Table of calculated band gaps for crystals that contain silicon

Calculations with HSE06@PBE, carried out in GPAW 26.7.0, provided the band gaps of the 8 crystals that contain silicon given in the table. The structures used here were obtained from a previous relaxation with r2SCAN. Mean atomic masses were obtained from the chemical formulas rather than from the calculations.

```
crystal,structure,mean atomic mass (u),band gap (eV)
Ca2SiO4,I4/mmm,24.6,6.37
Si2GeC5,Cm,23.6,2.05
Si9Pb,I-4,46.0,1.00
SnSiO4,Pmmm,35.1,3.73
Na2CdSiO4,C222_1,31.3,4.08
SiGeSn2O8,P2,38.8,4.02
HfSiO4,Cmmm,45.1,3.77
La4Zr2SiO12,R-3,50.4,6.25
```

The band gap does not follow the mean atomic mass in any clear way for these crystals. The mean atomic mass of Si9Pb is 46.0 u, close to the 45.1 u of HfSiO4, whereas the band gap is 1.00 eV for Si9Pb and 3.77 eV for HfSiO4.